Point defects in crystals that contain indium: change in volume per atom and distance to the site's neighbours

This table records the change in volume per atom and distance to the site's neighbours obtained for 11 point defects in crystals that contain indium. All values were calculated with PBEsol in GPAW 26.7.0.

| crystal | crystal structure | defect | change in volume (%) | mean distance to neighbours (Å) |
|---|---|---|---|---|
| InAlN2 | P3m1 | 25% C | 4.17 | 2.048 |
| AlIn5N6 | P3m1 | 6.67% Sn | 0.39 | 2.078 |
| AlInP2 | P3m1 | 16.7% Zn | -0.50 | 2.388 |
| Al2Ga2InAs5 | R3m | Si-doped, cell of 30 atoms | -0.03 | 2.423 |
| GaInN2 | Pmn2_1 | 25% S | 17.91 | 2.434 |
| In2CuPS2 | I-4m2 | 10% As | 0.81 | 2.474 |
| In5AgS8 | F-43m | 20% Zn | -3.83 | 2.511 |
| InCuSe2 | I-42d | Pb-doped, cell of 32 atoms | 1.28 | 2.803 |
| GaInSb2 | R3m | Sn-doped, −1.5% biaxial strain in the (0001) plane, cell of 28 atoms | 1.12 | 2.844 |
| In6SbAs2P3 | P3m1 | Te-doped, cell of 36 atoms | 2.02 | 2.870 |
| Al2In | CdI2 type | Cd-doped, cell of 27 atoms | 1.14 | 3.052 |

The largest distance to the site's neighbours was found for Cd-doped Al2In, at 3.052 Å. The smallest distance to the site's neighbours belonged to InAlN2 with 25% C, at 2.048 Å. In these results, change in volume per atom and distance to the site's neighbours did not appear to be related in any clear way. The mean distance to the site's neighbours was 2.187 Å for the 3 crystals that contain nitrogen, and 2.671 Å for the rest.